Formation energy, maximum zone-centre phonon frequency without LO shift and mean nearest-neighbour distance of crystals that contain caesium

The table below lists the formation energy, maximum zone-centre phonon frequency without LO shift and mean nearest-neighbour distance of 9 crystals that contain caesium, calculated with PET-MAD-S 1.6+D3(BJ) in UPET.

```
crystal,structure,formation energy (eV/atom),"max. phonon at Γ, no LO shift (cm⁻¹)",mean nearest-neighbour distance (Å)
CsScTl2F6,I4/m,-3.1093,505.5,2.248
Cs2Ca2BrCl5,Cmmm,-2.6544,282.9,2.920
Cs2SnI6,Fm-3m,-1.3371,160.7,3.144
CsCdF3,cubic perovskite,-2.7737,390.1,2.413
CsHgSb,P6_3/mmc,-0.4696,136.1,3.215
CsLaNF,R3m,-2.1233,387.7,2.645
Cs2SiF6,Fm-3m,-3.4783,723.6,2.023
CsPbI3,cubic perovskite,-1.3812,88.3,3.411
CsNa2ScF6,I4/m,-3.3709,553.8,2.190
```

Ranked by mean nearest-neighbour distance, the crystals appear in precisely the opposite order to their ranking by maximum zone-centre phonon frequency without LO shift.